Exercise: maximum zone-centre phonon frequency without LO shift, Debye temperature, shear modulus and elastic constant C12 for a set of crystals that contain phosphorus

Here 19 crystals that contain phosphorus are set out with their maximum zone-centre phonon frequency without LO shift, Debye temperature, shear modulus and elastic constant C12. None of these figures is measured: each was computed with PET-OMat-S in UPET.

```
crystal     structure  max. phonon at Γ, no LO shift (cm⁻¹)  elastic Debye temperature (K)  shear modulus (GPa)  C12 (GPa)
Hf2PN            R-3m                                 464.9                            421               110.34      110.9
MnFeP           P-62m                                 441.8                            560               100.12       91.5
CoW4P          P4/mcc                                 400.6                            342                98.97      246.6
AlB2AsP2        I-4m2                                 680.3                            655                81.85       36.8
MnCrGeP          P3m1                                 411.1                            486                81.04       71.1
V2PN             R-3m                                 602.1                            540                70.89      146.7
Ga3P2N           P3m1                                 548.7                            433                51.87       52.2
Al3GaInP5         R3m                                 454.3                            437                43.59       46.6
Al5As2P3          R3m                                 455.5                            461                43.43       47.2
ZnAlPS            R3m                                 440.1                            438                41.21       45.9
AlGa2In2P5      I-4m2                                 425.1                            364                38.96       27.4
Ga5SbAs2P2      I-4m2                                 334.7                            327                38.69       21.3
Ga2TlP3         I-4m2                                 336.4                            305                35.99       22.3
AlIn2AsP2       I-4m2                                 385.8                            312                32.94       26.7
AlIn2Sb2P       I-4m2                                 312.8                            239                24.32       20.1
Ag2PSe           R-3m                                 207.6                            199                17.47       70.1
In3Bi2P          P3m1                                 267.1                            161                15.73       24.0
ZnPtP2            R3m                                 329.3                            149                 9.54      101.1
Ca2PH            P3m1                                 871.7                            245                 8.52       28.9
```

At one end of the range of maximum zone-centre phonon frequencies without LO shift stands Ca2PH, with 871.7 cm⁻¹. At the other end is Ag2PSe, with 207.6 cm⁻¹. The Debye temperature and the maximum zone-centre phonon frequency without LO shift broadly rise together: the crystals with a higher Debye temperature are, for the most part, those with a higher maximum zone-centre phonon frequency without LO shift. Compare MnCrGeP with Ca2PH: MnCrGeP has the higher Debye temperature, 486 K as against 245 K, and yet its maximum zone-centre phonon frequency without LO shift (411.1 cm⁻¹) is lower than that of Ca2PH (871.7 cm⁻¹).